Table of computed minimum direct gaps for crystals that contain rubidium

We compute the minimum direct gaps of 20 crystals that contain rubidium with PBE0@PBE, using GPAW 26.7.0, and collect the results in the table below. The geometries stem from an earlier relaxation at the PBE level. We obtain the mean atomic mass from the chemical formula, not from the calculations.

| crystal | structure | mean atomic mass (u) | minimum direct gap (eV) |
|---|---|---|---|
| Rb2SiF6 | Fm-3m | 35 | 9.98 |
| Rb2SnF6 | P-3m1 | 45 | 8.28 |
| RbLiTa2O6 | Amm2 | 55 | 5.35 |
| RbAuC2N2 | R-3 | 56 | 5.07 |
| Rb3K3Ag2O2 | P-4m2 | 62 | 2.21 |
| Rb4AgCl5 | Immm | 63 | 5.09 |
| Rb2YAuCl6 | Fm-3m | 67 | 4.67 |
| Rb3BrCl2 | P-3m1 | 68 | 6.54 |
| Rb5ICl4 | P4/mmm | 70 | 5.56 |
| Cs3RbF4 | Cmmm | 70 | 8.00 |
| RbKHgO2 | I4mm | 71 | 4.29 |
| Rb2BrCl | P4/mmm | 72 | 6.10 |
| Cs2Rb2Se3S3 | Cm | 77 | 2.69 |
| Rb3K3Au2O2 | P-4m2 | 80 | 2.25 |
| Cs3Rb3Br2O2 | Fmmm | 85 | 2.40 |
| RbSnBr3 | cubic perovskite | 89 | 1.60 |
| Rb2TeI6 | Fm-3m | 118 | 2.89 |
| RbAuSe | Cmcm | 120 | 3.51 |
| RbPbI2Br | P4/mmm | 125 | 2.74 |
| Rb2SnPbI6 | P4/mmm | 126 | 2.01 |

- With 9.98 eV, Rb2SiF6 reaches the largest minimum direct gap of the set. RbSnBr3 marks the other end with 1.60 eV.
- A larger minimum direct gap mostly goes with a lower mean atomic mass in this set.
- The trend does not hold for Rb2BrCl and Rb3K3Ag2O2. Although the minimum direct gap of Rb2BrCl is larger (6.10 eV against 2.21 eV), its mean atomic mass is higher (72 u against 62 u).
- The 3 crystals that contain fluorine have a mean minimum direct gap of 8.75 eV, and the remaining ones a mean minimum direct gap of 3.82 eV.
- With almost equal minimum direct gap, 2.69 eV for Cs2Rb2Se3S3 and 2.74 eV for RbPbI2Br, the two crystals still differ clearly in mean atomic mass: 77 u against 125 u.